The mean nearest-neighbour distance and formation energy shown here were calculated for 7 crystals that contain titanium with UPET at the PET-OMat-S level. Mean atomic masses are taken from the formulas, not from the calculations.

```
crystal     structure  mean nearest-neighbour distance (Å)  mean atomic mass (u)  formation energy (eV/atom)
TiHg           P4/nmm                               2.8726                 124.2                        0.00
Hf3Ti5N4         Amm2                               2.1210                  69.2                       −1.32
Ti2GaMo        P4/mmm                               2.7327                  65.4                       −0.39
TiCoCu           Imma                               2.5118                  56.8                       −0.13
ZrTi2Si2Ge       Cmmm                               2.6247                  52.6                       −0.51
Ti2PdSi2       P4/mbm                               2.4648                  51.7                       −0.80
TiNb2N3          Cmcm                               2.1878                  45.9                       −1.27
```

Mean nearest-neighbour distance and formation energy mostly change together, with larger mean nearest-neighbour distances going along with higher formation energies. Compare Ti2GaMo and TiCoCu. With 2.7327 Å, the mean nearest-neighbour distance of Ti2GaMo is larger than the 2.5118 Å of TiCoCu, yet its formation energy, −0.39 eV/atom, is lower than −0.13 eV/atom. The largest mean nearest-neighbour distance belongs to TiHg with 2.8726 Å, the smallest mean nearest-neighbour distance to Hf3Ti5N4 with 2.1210 Å.